The table below lists the mean nearest-neighbour distance, maximum zone-centre phonon frequency without LO shift and minimum optical phonon frequency of 13 crystals that contain antimony, all calculated with MACE-MPA-0 in MACE.

| crystal | structure | mean nearest-neighbour distance (Å) | max. phonon at Γ, no LO shift (cm⁻¹) | min. optical phonon at Γ (cm⁻¹) |
|---|---|---|---|---|
| Sr2NbSbO6 | Amm2 | 2.09 | 760.6 | −88.07 |
| Al2Ga3InSb3N3 | P31m | 2.19 | 615.6 | −38.80 |
| AlSbAsP | Cm | 2.48 | 385.4 | 17.76 |
| Mn3Pt3SbP2 | P-6 | 2.48 | 330.7 | 39.09 |
| InSbS2 | P-6m2 | 2.74 | 280.1 | −31.05 |
| GaGeSbS4 | I-4m2 | 2.51 | 268.2 | −152.23 |
| TaSbSe5 | I4mm | 2.53 | 252.8 | −40.26 |
| Mg3BiSb | P3m1 | 2.95 | 220.3 | 55.27 |
| VFeSb | half-Heusler | 2.51 | 215.2 | 183.83 |
| ScGeSbSe4 | I-4m2 | 2.76 | 168.6 | −54.66 |
| BiSbSe4 | Cmmm | 2.77 | 165.4 | −48.48 |
| K3Sb | Fm-3m | 3.65 | 124.7 | 65.24 |
| In2AuSb2 | Aea2 | 2.91 | 123.2 | 26.11 |

The maximum zone-centre phonon frequency without LO shift ranges from 123.2 cm⁻¹ for In2AuSb2 up to 760.6 cm⁻¹ for Sr2NbSbO6. The mean nearest-neighbour distance and the maximum zone-centre phonon frequency without LO shift broadly move in opposite directions here, with a larger mean nearest-neighbour distance typically paired with a lower maximum zone-centre phonon frequency without LO shift. The tendency does not hold for InSbS2 and VFeSb. Although the mean nearest-neighbour distance of InSbS2 is larger (2.74 Å against 2.51 Å), its maximum zone-centre phonon frequency without LO shift is higher than that of VFeSb (280.1 cm⁻¹ against 215.2 cm⁻¹). Imaginary phonon frequencies appear in the table as negative numbers, and wherever one of them turns up, the structure is not stable in this form.